# Films with (100) faces: density of states near the Fermi level and work function

This table collects the calculated density of states near the Fermi level and work function of 21 films with (100) faces. All values come from PBEsol calculations carried out in the unnamed code.

```
crystal,crystal structure,film,DOS within 0.2 eV of the Fermi level (states/eV per atom),work function (eV)
AgPd3(100),I4/mmm,5.8 Å,1.27,5.06
IrRu(100),C2/m,8.8 Å,1.21,5.46
PaSb2(100),P4/nmm,4.3 Å,1.01,4.71
BaSi(100),Cmcm,4.9 Å,1.00,2.28
ThGe2(100),Cmmm,6.0 Å,0.93,3.95
LaYMn2As2(100),–,"8 Å, Y at the surface",0.89,3.29
CoCu4(100),–,"7 Å, Cu at the surface",0.88,4.80
MnP(100),–,"10 Å, P at the surface",0.81,4.90
CaNiGe(100),P4/nmm,8.3 Å,0.68,3.32
ZrHfN(100),Cmmm,15.0 Å,0.63,3.56
Th2CoN3(100),Immm,3.5 Å,0.57,2.69
TiNiGe2(100),Pmn2_1,9.7 Å,0.55,4.33
Nb3W3S2O10(100),–,"10 Å, S at the surface",0.53,4.86
Ta2VC3(100),Immm,9.2 Å,0.49,4.22
ZnAl4Ni(100),I422,12.1 Å,0.44,4.29
VO2(100),rutile,6.8 Å,0.43,5.67
VWN2(100),Imm2,8.4 Å,0.43,4.51
ZrTa4C5(100),C2/m,9.1 Å,0.42,4.46
Ti3Cr2N5(100),C2/m,8.5 Å,0.42,3.67
ZrAl3(100),I4/mmm,10.0 Å,0.41,4.34
InAgSe2(100),P4/nmm,3.9 Å,0.22,4.35
```

The work function ranges from 2.28 eV for BaSi(100) to 5.67 eV for VO2(100). Judged from this table, density of states near the Fermi level and work function are not related in any obvious manner. A nearly identical density of states near the Fermi level need not mean a similar work function, as LaYMn2As2(100) (0.89 states/eV per atom, 3.29 eV) and CoCu4(100) (0.88 states/eV per atom, 4.80 eV) show. Of the crystals listed, 4 contain nitrogen. Their mean work function is 3.61 eV, compared with 4.37 eV for the others.